The table lists the work function and density of states near the Fermi level of 6 films with (010) faces, calculated with PBE in VASP 6.6.1.

| crystal | crystal structure | film | work function (eV) | DOS within 0.2 eV of the Fermi level (states/eV per atom) |
|---|---|---|---|---|
| CdHg(010) | – | 11 Å, Cd at the surface | 3.9 | 0.31 |
| BeAlInNi3(010) | – | 12 Å, In at the surface | 3.9 | 0.55 |
| Al2NiAg(010) | C2/m | 8.5 Å | 4.3 | 0.55 |
| Al6Co(010) | Immm | 5.6 Å | 4.4 | 0.54 |
| ZrSi(010) | Pnma | 7.6 Å | 3.5 | 0.48 |
| NbW2Mo2(010) | Cm | 9.0 Å | 4.6 | 0.80 |

In most pairs of crystals, the one with the larger work function also has the higher density of states near the Fermi level. Compare Al6Co(010) and BeAlInNi3(010): the work function is 4.4 eV against 3.9 eV, so larger for Al6Co(010), but the density of states near the Fermi level of Al6Co(010), 0.54 states/eV per atom, is lower than the 0.55 states/eV per atom of BeAlInNi3(010).